The table lists the work function and surface energy of 8 films with (101) faces. All values come from calculations with PBE in VASP.

```
crystal	crystal structure	film	work function (eV)	surface energy (J/m²)
BaMn2As2(101)	I4/mmm	7.5 Å	3.783	0.82
CoSn2(101)	I4/mcm	6.2 Å	4.229	0.73
In2Ag(101)	I4/mcm	13.4 Å	3.991	0.44
NiRu(101)	P4/mmm	4.2 Å	5.141	1.92
SrCo2As2(101)	I4/mmm	3.7 Å	4.400	0.97
TaSi2(101)	I4/mmm	9.1 Å	4.795	2.07
Ba2YCu3O6(101)	P4/mmm	7.4 Å	4.071	0.81
CoNiSi4(101)	P4/mmm	6.2 Å	4.994	1.25
```

No crystal here exceeds TaSi2(101) in surface energy (2.07 J/m²), and none falls below In2Ag(101) (0.44 J/m²). In most pairs of crystals, the one with the higher surface energy also has the larger work function. BaMn2As2(101) runs against this trend. Its surface energy is higher than that of CoSn2(101) (0.82 J/m² against 0.73 J/m²), yet its work function is smaller (3.783 eV against 4.229 eV).